### Films with (001) faces compared by electron affinity, ionisation energy and minimum direct gap

Here are 19 films with (001) faces with their electron affinity, ionisation energy and minimum direct gap. The values come from HSE06@PBE calculations run in GPAW. Structural relaxation was done separately, with PBE, before any of these values were calculated.

\begin{tabular}{lrrrrr}
\hline
crystal & crystal structure & film & electron affinity (eV) & ionisation energy (eV) & minimum direct gap (eV) \\
\hline
GeO2(001) & P4\_32\_12 & 7.3 Å & 5.8 & 9.488 & 3.72 \\
HfGeO4(001) & I4\_1/a & 7.9 Å & 3.7 & 8.854 & 5.41 \\
NaF(001) & rock salt & 9.4 Å & 1.0 & 8.619 & 7.66 \\
Al2O3(001) & C2/m & 5.5 Å & 3.2 & 7.896 & 4.74 \\
TeO2(001) & P2\_12\_12\_1 & 17.6 Å & 3.6 & 7.820 & 4.19 \\
MgC2(001) & I4/mmm & 14.1 Å & 4.2 & 7.630 & 3.73 \\
RbF(001) & rock salt & 17.2 Å & 0.7 & 7.443 & 6.79 \\
HfO2(001) & rutile & 14.6 Å & 1.6 & 6.839 & 5.21 \\
CsAgCl2(001) & Cmcm & 8.7 Å & 2.4 & 6.645 & 4.20 \\
ZnO(001) & rock salt & 8.7 Å & 4.3 & 6.616 & 3.42 \\
Hf2S3O(001) & P2\_1 & 6.6 Å & 3.8 & 6.484 & 2.69 \\
AgBr(001) & rock salt & 8.8 Å & 4.2 & 6.454 & 3.56 \\
ZrSO(001) & P2\_13 & 8.6 Å & 2.4 & 5.675 & 3.50 \\
Na3HF2(001) & C2/m & 12.7 Å & 0.7 & 5.462 & 4.73 \\
ZnAs(001) & Pbca & 3.8 Å & 3.5 & 5.069 & 1.98 \\
SiGe(001) & Pmma & 16.8 Å, H-capped & 3.5 & 4.946 & 1.42 \\
PbSe(001) & rock salt & 12.4 Å & 3.4 & 4.784 & 1.40 \\
Rb5H4Cl(001) & I4/mmm & 12.4 Å & 0.7 & 4.349 & 3.63 \\
KNaTe(001) & Pnma & 4.7 Å & 1.2 & 3.689 & 2.50 \\
\hline
\end{tabular}

Crystals with a larger minimum direct gap mostly have a higher ionisation energy as well, though not in every case. It doesn't hold for RbF(001) and GeO2(001). With 6.79 eV against 3.72 eV, RbF(001) has the larger minimum direct gap of the two, yet its ionisation energy (7.443 eV) is lower than that of GeO2(001) (9.488 eV).